We calculate the density of states near the Fermi level and Fermi velocity of 14 crystals of space group I4/mmm with PBE, using VASP 6.6.1, and collect the values in the table below. The calculations do not produce the mean atomic mass. It comes directly from the chemical formula.

```
crystal  DOS within 0.2 eV of the Fermi level (states/eV per atom)  mean Fermi velocity (×10⁵ m/s)  mean atomic mass (u)
Ti                                                             2.0                            3.04                 47.87
Co2Cu                                                          0.9                            3.42                 60.47
Al3W                                                           0.7                            3.85                 66.20
ZnN2                                                           0.5                            5.74                 31.13
Hf2Ag                                                          0.4                            4.56                154.95
Al2Ga                                                          0.4                           13.15                 41.23
VSi2                                                           0.4                            4.96                 35.70
Al2Cd                                                          0.4                           13.48                 55.46
Hf2Au                                                          0.4                            4.84                184.65
MgCu2                                                          0.3                           10.43                 50.47
NbSi2                                                          0.3                            6.76                 49.69
LiAg3                                                          0.3                           10.65                 82.64
Ag                                                             0.3                           13.93                107.87
BeAu2                                                          0.2                           11.00                134.32
```

The Fermi velocity ranges from 3.04 ×10⁵ m/s for Ti to 13.93 ×10⁵ m/s for Ag. Where the Fermi velocity is higher, the density of states near the Fermi level is mostly lower. Al2Cd departs from this tendency: its Fermi velocity is higher than that of NbSi2 (13.48 ×10⁵ m/s against 6.76 ×10⁵ m/s), yet its density of states near the Fermi level is higher (0.4 states/eV per atom against 0.3 states/eV per atom).